We ran PBEsol+U calculations in VASP for 7 films that contain oxygen and report their ionisation energy, band gap and electron affinity in the following table. We did not relax the structures with the same method: that step was done with PBE.

<table>
<tr><th>crystal</th><th>crystal structure</th><th>film</th><th>ionisation energy (eV)</th><th>band gap (eV)</th><th>electron affinity (eV)</th></tr>
<tr><td>VAlO4(100)</td><td>I-4m2</td><td>5.5 Å</td><td>7.36</td><td>1.2</td><td>6.1</td></tr>
<tr><td>TiSiO4(010)</td><td>Cmmm</td><td>12.7 Å</td><td>7.65</td><td>1.6</td><td>6.1</td></tr>
<tr><td>ZnSn2O5(001)</td><td>Cmcm</td><td>15.6 Å</td><td>6.60</td><td>0.7</td><td>5.9</td></tr>
<tr><td>TiWO4(001)</td><td>P2_1/c</td><td>9.9 Å</td><td>4.96</td><td>0.3</td><td>4.7</td></tr>
<tr><td>TiO2(001)</td><td>I4_1/amd</td><td>12.1 Å</td><td>6.16</td><td>1.7</td><td>4.5</td></tr>
<tr><td>TiSnO4(100)</td><td>I-4m2</td><td>5.8 Å</td><td>6.42</td><td>2.2</td><td>4.2</td></tr>
<tr><td>MgZnO2(110)</td><td>P4/mmm</td><td>8.6 Å</td><td>5.20</td><td>1.9</td><td>3.3</td></tr>
</table>

As a rule, the ionisation energy tends to be higher where the electron affinity is larger. Compare TiWO4(001) and TiSnO4(100): TiWO4(001) has a larger electron affinity, 4.7 eV against 4.2 eV, and still its ionisation energy of 4.96 eV is lower than the 6.42 eV of TiSnO4(100).